### Crystals that contain zinc: effective electron mass and band gap

The table below lists effective electron mass and band gap for 18 crystals that contain zinc. All values were calculated at the LDA level with Quantum ESPRESSO 7.5. The calculations were performed on structures previously relaxed with PBEsol.

| crystal | electron mass (mₑ) | band gap (eV) |
|---|---|---|
| MgZnTl2H6 (Fm-3m) | 0.24 | 0.6 |
| ZnCd3S4 (P-43m) | 0.11 | 1.0 |
| Zn2BeCd3S6 (P3m1) | 0.16 | 1.3 |
| Zn4Te3Se (Pm) | 0.08 | 0.7 |
| ZnAlPS (R3m) | 0.19 | 1.9 |
| ZnS (wurtzite) | 0.16 | 2.0 |
| ZnCdSe2 (P3m1) | 0.06 | 0.5 |
| Sr2ZnN2 (I4/mmm) | 0.33 | 0.8 |
| ZnCd2SeS2 (P3m1) | 0.08 | 0.5 |
| Mg2ZnCd3Te6 (P31m) | 0.09 | 1.1 |
| Zn3Be2Se4S (I-4m2) | 0.16 | 1.8 |
| ZnCO3 (R-3c) | 0.68 | 3.6 |
| ZnCd3Se4 (P-43m) | 0.04 | 0.4 |
| Zn6CdHgS8 (P3m1) | 0.14 | 0.7 |
| ZnS (P6_3mc) | 0.16 | 2.0 |
| Zn2SiO4 (I-42d) | 0.33 | 2.7 |
| Zn2AlInP2S2 (R3m) | 0.14 | 0.8 |
| ZnCd3Te4 (P-43m) | 0.05 | 0.6 |

There is a tendency for the band gap to be larger in crystals whose effective electron mass is larger, with some exceptions. MgZnTl2H6 and Mg2ZnCd3Te6 do not follow this tendency. MgZnTl2H6 has the larger effective electron mass (0.24 mₑ against 0.09 mₑ), but its band gap (0.6 eV) is smaller than that of Mg2ZnCd3Te6 (1.1 eV). The largest band gap in the table belongs to ZnCO3 (3.6 eV), the smallest to ZnCd3Se4 (0.4 eV).